## Calculated maximum zone-centre phonon frequency without LO shift and density of states near the Fermi level of crystals of two elements

For 19 crystals of two elements, the maximum zone-centre phonon frequency without LO shift and density of states near the Fermi level come from calculations with PBE in GPAW 26.7.0. The table collects them. The calculations do not give the mean atomic mass. It is derived from the formula of each crystal.

```
crystal   structure  mean atomic mass (u)  max. phonon at Γ, no LO shift (cm⁻¹)  DOS within 0.2 eV of the Fermi level (states/eV per atom)
Cu3Si    Cu3Au type                  54.7                                   260                                                        0.3
NaPb         P4/mmm                 115.1                                   154                                                        0.5
Pt2Rh     CdI2 type                 164.4                                   199                                                        1.9
CrAl3    Cu3Au type                  33.2                                   353                                                        0.4
MnNi      CsCl type                  56.8                                   245                                                        0.8
CoCu        WC type                  61.2                                   260                                                        1.0
Ge3C           P2/m                  57.5                                   934                                                        0.2
NbV       CsCl type                  71.9                                   238                                                        1.9
AlAg3    Cu3Au type                  87.6                                   186                                                        0.3
Al2Sn     CdI2 type                  57.6                                   273                                                        0.5
PdPt2     CdI2 type                 165.5                                   186                                                        1.9
CoSi2      fluorite                  38.4                                   332                                                        0.4
LiPt        WC type                 101.0                                   419                                                        0.3
VO2        fluorite                  27.6                                   546                                                        0.7
Ag3Hg    Cu3Au type                 131.1                                   134                                                        0.3
TaAl         P4/mmm                 104.0                                   297                                                        0.4
HfIr3    Cu3Au type                 188.8                                   171                                                        0.7
MnAl      CsCl type                  41.0                                   335                                                        1.0
TaAl3        I4/mmm                  65.5                                   349                                                        0.2
```

Ge3C has the highest maximum zone-centre phonon frequency without LO shift in the table, 934 cm⁻¹. Ag3Hg has the lowest, 134 cm⁻¹. The maximum zone-centre phonon frequency without LO shift and the mean atomic mass tend to move in opposite directions. A higher maximum zone-centre phonon frequency without LO shift usually comes with a lower mean atomic mass. LiPt and Cu3Si break the tendency. With 419 cm⁻¹, LiPt has a higher maximum zone-centre phonon frequency without LO shift than Cu3Si, which has 260 cm⁻¹. Yet the mean atomic mass of LiPt, 101.0 u, is higher than that of Cu3Si, 54.7 u. Ge3C and CoSi2 also break the trend. Ge3C has the higher maximum zone-centre phonon frequency without LO shift (934 cm⁻¹ against 332 cm⁻¹), but its mean atomic mass is higher (57.5 u against 38.4 u).